Crystals that contain aluminium compared by effective hole mass, band gap and effective electron mass

The following table collects calculated effective hole mass, band gap and effective electron mass for 10 crystals that contain aluminium. We obtain them with r2SCAN in VASP. We use crystal structures that PBE relaxed beforehand. The mean atomic mass in the table follows from the formula rather than from the calculations.

```json
[
  {"crystal": "La2AlNiO6", "structure": "C2/m", "hole mass (mₑ)": 2.436, "mean atomic mass (u)": 46, "band gap (eV)": 0.47, "electron mass (mₑ)": 1.6},
  {"crystal": "Al3InN4", "structure": "P3m1", "hole mass (mₑ)": 0.744, "mean atomic mass (u)": 31, "band gap (eV)": 1.73, "electron mass (mₑ)": 0.3},
  {"crystal": "Al3In3AsP5", "structure": "Pmm2", "hole mass (mₑ)": 0.298, "mean atomic mass (u)": 55, "band gap (eV)": 1.66, "electron mass (mₑ)": 0.3},
  {"crystal": "GaAlN2", "structure": "P-4m2", "hole mass (mₑ)": 0.547, "mean atomic mass (u)": 31, "band gap (eV)": 3.15, "electron mass (mₑ)": 0.2},
  {"crystal": "AlTlH4", "structure": "P4/mmm", "hole mass (mₑ)": 0.402, "mean atomic mass (u)": 39, "band gap (eV)": 0.41, "electron mass (mₑ)": 0.3},
  {"crystal": "Al4P3N", "structure": "P-43m", "hole mass (mₑ)": 0.417, "mean atomic mass (u)": 27, "band gap (eV)": 0.91, "electron mass (mₑ)": 0.3},
  {"crystal": "ScAlN2", "structure": "P-4m2", "hole mass (mₑ)": 1.918, "mean atomic mass (u)": 25, "band gap (eV)": 2.59, "electron mass (mₑ)": 0.6},
  {"crystal": "AlGaSbAs", "structure": "Cm", "hole mass (mₑ)": 0.139, "mean atomic mass (u)": 73, "band gap (eV)": 0.70, "electron mass (mₑ)": 0.2},
  {"crystal": "LuScAl2O6", "structure": "I-42m", "hole mass (mₑ)": 1.091, "mean atomic mass (u)": 37, "band gap (eV)": 3.56, "electron mass (mₑ)": 1.3},
  {"crystal": "Sc8AlGaN10", "structure": "R-3m", "hole mass (mₑ)": 0.553, "mean atomic mass (u)": 30, "band gap (eV)": 0.64, "electron mass (mₑ)": 0.3}
]
```

As a rule, the effective hole mass is larger where the effective electron mass is larger. The tendency does not hold for Al3In3AsP5 and GaAlN2. Although Al3In3AsP5 has a larger effective electron mass (0.3 mₑ against 0.2 mₑ), its effective hole mass is smaller than that of GaAlN2 (0.298 mₑ against 0.547 mₑ). The effective hole mass ranges from 0.139 mₑ for AlGaSbAs to 2.436 mₑ for La2AlNiO6.